To get a feel for how such data can be read, we start from a table of 8 films that contain silver. Their ionisation energy, electron affinity, minimum direct gap and surface energy were calculated with PBEsol in the unnamed code.

```
crystal             crystal structure    film  ionisation energy (eV)  electron affinity (eV)  minimum direct gap (eV)  surface energy (J/m²)
In2Ag3BiO6(010)                  C2/m  15.3 Å                    5.09                    3.56                     1.63                  0.830
BaAgBi(11-20)                P6_3/mmc   4.9 Å                    3.67                    2.89                     0.78                  0.639
AlAgHg2S4(100)                  I-42m  14.4 Å                    6.27                    5.21                     1.09                  0.398
Ag2HgGeSe4(100)                 I-42m  11.8 Å                    5.87                    5.09                     0.91                  0.393
Na3LiAgBr2Cl3(100)               Imm2   6.0 Å                    4.93                    3.57                     1.39                  0.347
Ag2S(100)                    P4_32_12   8.9 Å                    5.43                    4.48                     0.95                  0.331
KAgTe(100)                     P4/nmm  11.8 Å                    3.58                    2.77                     0.81                  0.298
ZnGaAgSe3(010)                     Cm   4.0 Å                    5.50                    3.68                     1.83                  0.287
```

As a rule of thumb for this table, a larger electron affinity mostly comes with a higher ionisation energy, even if not every pair of crystals follows it. Not every pair follows the trend, however. Na3LiAgBr2Cl3(100) has a larger electron affinity than In2Ag3BiO6(010), with 3.57 eV compared with 3.56 eV, but its ionisation energy of 4.93 eV is lower than the 5.09 eV of In2Ag3BiO6(010). If we sort the table by ionisation energy, AlAgHg2S4(100) comes out on top with 6.27 eV, and KAgTe(100) sits at the bottom with 3.58 eV.